Computed electron affinity, minimum direct gap and ionisation energy: films with (11-20) faces

This table holds calculated electron affinity, minimum direct gap and ionisation energy of 10 films with (11-20) faces. Method: HSE06, program: VASP 6.6.1. Structures had been relaxed with PBEsol before these calculations.

\begin{tabular}{lrrrrr}
\hline
crystal & crystal structure & film & electron affinity (eV) & minimum direct gap (eV) & ionisation energy (eV) \\
\hline
In3SbP2(11-20) & P3m1 & 6.5 Å & 4.4 & 1.126 & 5.376 \\
HgTe(11-20) & wurtzite & 11.5 Å & 4.2 & 1.217 & 5.381 \\
AlH3(11-20) & R-3c & 11.0 Å & 4.2 & 3.536 & 7.272 \\
Ga3SbAsP(11-20) & P3m1 & 8.1 Å & 3.8 & 1.935 & 5.276 \\
HgCdTe2(11-20) & R3m & 6.9 Å & 3.7 & 1.748 & 5.488 \\
Zn2CdSe2S(11-20) & P3m1 & 10.1 Å & 3.6 & 2.789 & 6.400 \\
Pb2SeS(11-20) & R-3m & 8.5 Å & 3.2 & 1.821 & 5.030 \\
Si3Ge(11-20) & P3m1 & 3.9 Å, H-capped & 2.3 & 3.969 & 6.061 \\
BN(11-20) & wurtzite & 8.9 Å & 2.3 & 5.737 & 7.523 \\
Li2BrCl(11-20) & P3m1 & 4.0 Å & 1.7 & 6.789 & 8.366 \\
\hline
\end{tabular}

The minimum direct gap and the electron affinity tend to move in opposite directions: a larger minimum direct gap mostly comes with a smaller electron affinity. AlH3(11-20) does not fit this trend. Its minimum direct gap is larger than that of Pb2SeS(11-20) (3.536 eV against 1.821 eV), yet its electron affinity is larger (4.2 eV against 3.2 eV). Of all crystals here, In3SbP2(11-20) has the largest electron affinity and Li2BrCl(11-20) the smallest.